Computed transverse speed of sound, bulk modulus and shear modulus for crystals of space group R-3m that contain oxygen

We calculated the transverse speed of sound, bulk modulus and shear modulus of 8 crystals of space group R-3m that contain oxygen with MACE-MPA-0 in MACE and list the results below.

| crystal | transverse speed of sound (km/s) | bulk modulus (GPa) | shear modulus (GPa) |
|---|---|---|---|
| Mg3ZnSn2O8 | 3.533 | 149.55 | 63.72 |
| CaLaPO | 2.748 | 66.59 | 31.34 |
| Mg3ZnGe2O8 | 4.291 | 157.78 | 84.70 |
| Mg3ZnSi2O8 | 5.051 | 164.61 | 99.01 |
| CuBiO2 | 1.662 | 83.92 | 20.09 |
| Zn2HgO3 | 1.948 | 124.14 | 31.46 |
| Hf2BO | 2.637 | 159.86 | 84.10 |
| Mg2ZnCdO4 | 3.478 | 145.88 | 68.03 |

The lowest bulk modulus, 66.59 GPa, belongs to CaLaPO, and the highest, 164.61 GPa, to Mg3ZnSi2O8. Ordered by bulk modulus, the crystals fall roughly into the same order of shear modulus. Compared with Mg2ZnCdO4, Mg3ZnSn2O8 has a higher bulk modulus (149.55 GPa against 145.88 GPa) but a lower shear modulus (63.72 GPa against 68.03 GPa), contrary to the trend. Of the crystals listed, 4 contain magnesium. Their bulk modulus averages 154.46 GPa, that of the others 108.63 GPa. The crystals Mg3ZnSi2O8 164.61 GPa, Mg3ZnGe2O8 157.78 GPa, Mg3ZnSn2O8 149.55 GPa differ only in one element, taken from successive rows of the same group, and their bulk modulus decreases throughout.